Below you will find 7 crystals of space group Pc that contain oxygen, together with their lattice parameter c and band gap. These numbers were calculated using SIESTA 5.4.2 and PBEsol. Unlike the other columns, the mean atomic mass is simply worked out from the formula of each crystal.

| crystal | c (Å) | mean atomic mass (u) | band gap (eV) |
|---|---|---|---|
| MgZnO2 | 6.097 | 30.4 | 1.93 |
| ZrTiO4 | 5.340 | 33.8 | 2.89 |
| ZrVO4 | 5.320 | 34.4 | 0.00 |
| NbVO4 | 5.545 | 34.6 | 0.00 |
| SnSiO4 | 4.275 | 35.1 | 2.45 |
| TaAlO4 | 5.180 | 45.3 | 3.14 |
| HfWO4 | 5.289 | 71.1 | 0.00 |

The lattice parameter c ranges from 4.275 Å for SnSiO4 up to 6.097 Å for MgZnO2. In most cases, a crystal whose lattice parameter c is larger has a lower mean atomic mass. Not every pair follows this. The mean atomic mass of HfWO4 (71.1 u) is higher than that of SnSiO4 (35.1 u), even though HfWO4 has a larger lattice parameter c, 5.289 Å against 4.275 Å. The lattice parameter c of ZrTiO4 is 5.340 Å, very close to the 5.289 Å of HfWO4. Their mean atomic mass, on the other hand, is quite different, at 33.8 u and 71.1 u.